The following table contains calculated values of the effective hole masses for 6 crystals of four elements. The calculations were performed in VASP with MS-PBEl. All crystal structures had been relaxed with HSE06 before the present calculations were made. The values of mean atomic mass were taken from the formulas and are not outputs of the calculations.

```
crystal      structure  mean atomic mass (u)  hole mass (mₑ)
CdHgC2N4         P-3m1                 49.13           1.585
CdHgC2N4          R-3m                 49.13           1.126
La2TiInO6          R-3                 53.65           5.513
Zn4BeTe2Se3       Imm2                 76.26           0.281
AlGaInSb3           Cm                 96.13           0.080
CdAg2SiTe4       I-42m                108.33           0.179
```

A tendency is apparent: where the mean atomic mass is higher, the effective hole mass is usually smaller. This does not hold for La2TiInO6 and CdHgC2N4 (R-3m). The mean atomic mass is 53.65 u for La2TiInO6 and 49.13 u for CdHgC2N4 (R-3m), whereas the effective hole mass is 5.513 mₑ for La2TiInO6 and 1.126 mₑ for CdHgC2N4 (R-3m), so that the effective hole mass of La2TiInO6 is larger. At 5.513 mₑ, the effective hole mass of La2TiInO6 is the largest in this set. That of AlGaInSb3, at 0.080 mₑ, is the smallest.